Calculated band gap and mean nearest-neighbour distance for crystals that contain oxygen

The band gap and mean nearest-neighbour distance shown here for 10 crystals that contain oxygen come from SG4 calculations run in VASP 6.6.1. No calculation is involved in the mean atomic mass, which is taken from the formula.

| crystal | structure | band gap (eV) | mean atomic mass (u) | mean nearest-neighbour distance (Å) |
|---|---|---|---|---|
| MgZnCd2O4 | Amm2 | 0.4 | 47.31 | 2.03 |
| MgZn2O3 | P-3m1 | 1.8 | 33.84 | 2.12 |
| Zr3O | R-3c | 0.0 | 72.42 | 2.25 |
| LaLuO3 | Pnma | 4.2 | 72.38 | 2.23 |
| HfTiO4 | I-4m2 | 2.3 | 48.39 | 1.98 |
| SnO2 | P6_222 | 2.0 | 50.24 | 1.93 |
| MgAl2O4 | spinel | 5.2 | 20.32 | 1.92 |
| SiO2 | I-42d | 6.0 | 20.03 | 1.62 |
| GeO2 | P3_121 | 3.4 | 34.88 | 1.75 |
| TiSnO4 | I-4m2 | 2.4 | 38.43 | 1.99 |

Where the mean nearest-neighbour distance is larger, the mean atomic mass tends to be higher too. Compared with SnO2, MgZn2O3 has the larger mean nearest-neighbour distance (2.12 Å against 1.93 Å), yet its mean atomic mass, at 33.84 u against 50.24 u, is lower. For SnO2, mean nearest-neighbour distance is 1.93 Å and mean atomic mass is 50.24 u. For MgAl2O4, mean nearest-neighbour distance is nearly the same at 1.92 Å, while mean atomic mass is clearly different at 20.32 u.